For 11 crystals of space group P-4m2, the minimum direct gaps were calculated with PBE using GPAW 26.7.0 with local orbitals, and the results are given in the following table. The crystal structures had been relaxed with PBEsol before these calculations were made. The column of mean atomic mass followed from the formula alone and was not part of the calculated results.

| crystal | minimum direct gap (eV) | mean atomic mass (u) |
|---|---|---|
| In4AsP3 | 0.42 | 78.39 |
| GaAlP2 | 1.71 | 39.66 |
| Cd2TeSe | 0.55 | 107.85 |
| GaInP2 | 1.04 | 61.62 |
| GaBP2 | 0.79 | 35.62 |
| CdHgS2 | 0.32 | 94.28 |
| ZnBeS2 | 3.32 | 34.63 |
| Zn2TeSe | 1.07 | 84.33 |
| Ga4AsP3 | 1.52 | 55.84 |
| Al4AsP3 | 1.51 | 34.47 |
| Zn2SeS | 1.70 | 60.45 |

Crystals with a larger minimum direct gap tended to have a lower mean atomic mass. Compared with Al4AsP3, GaAlP2 had a larger minimum direct gap, 1.71 eV against 1.51 eV, and yet a higher mean atomic mass, 39.66 u against 34.47 u, contrary to the tendency.